# Table of density and mean nearest-neighbour distance for crystals that contain vanadium

Each of the 9 crystals that contain vanadium in the table was calculated with revPBE in SIESTA 5.4.2, and the columns give the density and mean nearest-neighbour distance that came out.

| crystal | structure | density (g/cm³) | mean nearest-neighbour distance (Å) |
|---|---|---|---|
| VTl3Se4 | I-43m | 6.269 | 2.68 |
| ZrV3Si2Ge2 | Pm | 5.953 | 2.52 |
| V6CoNi | Pm-3 | 6.813 | 2.41 |
| NbVS4 | Cmmm | 3.882 | 2.38 |
| VNi4Si10 | R-3m | 4.464 | 2.37 |
| Sr2VO4 | I4/mmm | 5.020 | 2.13 |
| Sr3V2O7 | I4/mmm | 5.130 | 2.12 |
| TaVO4 | Cmmm | 7.164 | 2.01 |
| VWO5 | I4mm | 4.368 | 1.84 |

We looked for a trend between the density and the mean nearest-neighbour distance here and found none worth stating. Among these crystals, VWO5 has the smallest mean nearest-neighbour distance, 1.84 Å, while VTl3Se4 has the largest mean nearest-neighbour distance, 2.68 Å.